Results for films that contain tin: electron affinity and band gap

Using VASP at the PBEsol level, the electron affinity and band gap were computed for 9 films that contain tin, and the table below reports them. A prior relaxation with PBE provided the crystal structures on which these calculations are based.

| crystal | crystal structure | film | electron affinity (eV) | band gap (eV) |
|---|---|---|---|---|
| SnO2(100) | rutile | 12.1 Å | 6.723 | 1.27 |
| GeSnO4(010) | Cmmm | 13.3 Å | 6.686 | 0.80 |
| HfSnO4(001) | P2_1/c | 8.1 Å | 4.435 | 2.15 |
| ZnSnAsP(11-20) | R3m | 4.1 Å | 4.242 | 1.11 |
| MgSnPb4S6(110) | P2/m | 10.8 Å | 4.066 | 0.63 |
| Sn2Pb3S5(010) | C2/m | 8.4 Å | 3.484 | 1.09 |
| Mg6SiGeSn(100) | Imm2 | 9.2 Å | 3.454 | 0.37 |
| SnPbO2(11-20) | R3m | 5.7 Å | 3.360 | 1.02 |
| Mg2Sn(111) | antifluorite | 15.7 Å | 3.221 | 0.17 |

Among all entries, HfSnO4(001) shows the largest band gap and Mg2Sn(111) the smallest band gap, with values of 2.15 eV and 0.17 eV respectively. Across the table, crystals with a larger electron affinity mostly have a larger band gap as well, although the link is not strict. Not every pair fits the tendency. The electron affinity of GeSnO4(010) (6.686 eV) is larger than that of ZnSnAsP(11-20) (4.242 eV), but the band gap of GeSnO4(010), 0.80 eV, is smaller than the 1.11 eV found for ZnSnAsP(11-20). The 3 crystals that contain magnesium have a mean band gap of 0.39 eV, while the remaining crystals average 1.24 eV.